### The work function, mean nearest-neighbour distance and surface energy of films with (11-20) faces that contain carbon

The table below holds 16 films with (11-20) faces that contain carbon. Its columns give the work function, mean nearest-neighbour distance and surface energy. The values come from calculations with PBEsol in the unnamed plane-wave code.

| crystal | crystal structure | film | work function (eV) | mean nearest-neighbour distance (Å) | surface energy (J/m²) |
|---|---|---|---|---|---|
| SiC2(11-20) | P3m1 | 4.4 Å | 4.948 | 1.6382 | 2.113 |
| SiGe2C(11-20) | P3m1 | 5.3 Å | 4.783 | 2.0707 | 0.707 |
| WSiC2(11-20) | R3m | 9.3 Å | 4.720 | 1.8942 | 2.189 |
| Si5C3(11-20) | P3m1 | 4.8 Å | 4.574 | 1.8227 | 1.642 |
| Si2GeC(11-20) | R3m | 8.5 Å | 4.545 | 2.0653 | 0.551 |
| TaSiC2(11-20) | R3m | 4.8 Å | 4.526 | 1.8860 | 2.127 |
| ScIn3C3(11-20) | P-6m2 | 5.7 Å | 4.491 | 2.1411 | 1.130 |
| TaC(11-20) | WC type | 9.1 Å | 4.173 | 2.1597 | 2.865 |
| TiV3Al2C2(11-20) | P3m1 | 4.4 Å | 3.968 | 2.1195 | 2.880 |
| Ta2C(11-20) | R-3m | 6.2 Å | 3.954 | 2.1026 | 3.674 |
| TiTaCN(11-20) | R3m | 4.6 Å | 3.945 | 2.0856 | 3.401 |
| Ta2AlC(11-20) | P6_3/mmc | 6.1 Å | 3.846 | 2.2466 | 3.090 |
| ZrNb3C4(11-20) | R-3m | 4.8 Å | 3.843 | 2.1685 | 3.527 |
| TiNbAlC(11-20) | P-6m2 | 4.6 Å | 3.773 | 2.2203 | 2.773 |
| Ti2CN(11-20) | R-3m | 9.0 Å | 3.712 | 2.0458 | 3.520 |
| Ti2VCN2(11-20) | P3m1 | 7.4 Å | 3.530 | 1.9687 | 3.092 |

Crystals with a larger work function mostly have a lower surface energy. This is a tendency, not a strict rule. Compare SiC2(11-20) with Si2GeC(11-20). The work function of SiC2(11-20) is larger, 4.948 eV against 4.545 eV. But the surface energy of SiC2(11-20) is higher, 2.113 J/m² against 0.551 J/m². WSiC2(11-20) and ScIn3C3(11-20) give another counterexample. Here WSiC2(11-20) has a larger work function than ScIn3C3(11-20), at 4.720 eV versus 4.491 eV. But the surface energy of WSiC2(11-20) is higher, at 2.189 J/m² versus 1.130 J/m².